Crystals of space group Cm: density, band gap and mean nearest-neighbour distance

The table covers 13 crystals of space group Cm. Each row gives the density, band gap and mean nearest-neighbour distance as calculated with LDA in GPAW.

| crystal | density (g/cm³) | band gap (eV) | mean nearest-neighbour distance (Å) |
|---|---|---|---|
| B2PN | 3.280 | 1.0 | 1.680 |
| Li4SiGeO6 | 3.104 | 4.2 | 1.751 |
| Y4ZrHfSi2O14 | 4.901 | 4.6 | 1.841 |
| B4AsP3 | 3.711 | 0.8 | 1.952 |
| Zn3CdO4 | 6.351 | 0.3 | 1.960 |
| Zn3CdS4 | 4.594 | 1.7 | 2.314 |
| Be6Te5Se | 5.197 | 1.8 | 2.319 |
| ZnAlCuSe3 | 5.172 | 0.6 | 2.364 |
| Zn3CdSe4 | 5.683 | 0.9 | 2.431 |
| SiGe18Sn | 5.319 | 0.0 | 2.432 |
| TaWMoAsP2 | 11.095 | 0.0 | 2.465 |
| Hg4TeSe3 | 8.277 | 0.0 | 2.645 |
| GeSnTe2 | 6.713 | 0.2 | 2.902 |

There is a tendency for the density to be higher where the mean nearest-neighbour distance is larger. ZnAlCuSe3 and Zn3CdO4 go against this: the mean nearest-neighbour distance of ZnAlCuSe3 is larger (2.364 Å against 1.960 Å), yet its density is lower (5.172 g/cm³ against 6.351 g/cm³). A further exception is GeSnTe2 compared with TaWMoAsP2. Its mean nearest-neighbour distance is larger (2.902 Å vs. 2.465 Å), while its density is lower (6.713 g/cm³ vs. 11.095 g/cm³). Along Zn3CdO4 6.351 g/cm³, Zn3CdS4 4.594 g/cm³, Zn3CdSe4 5.683 g/cm³, with a single element swapped down the group, the density does not change steadily in either direction. The extremes of the density are TaWMoAsP2 at 11.095 g/cm³ and Li4SiGeO6 at 3.104 g/cm³.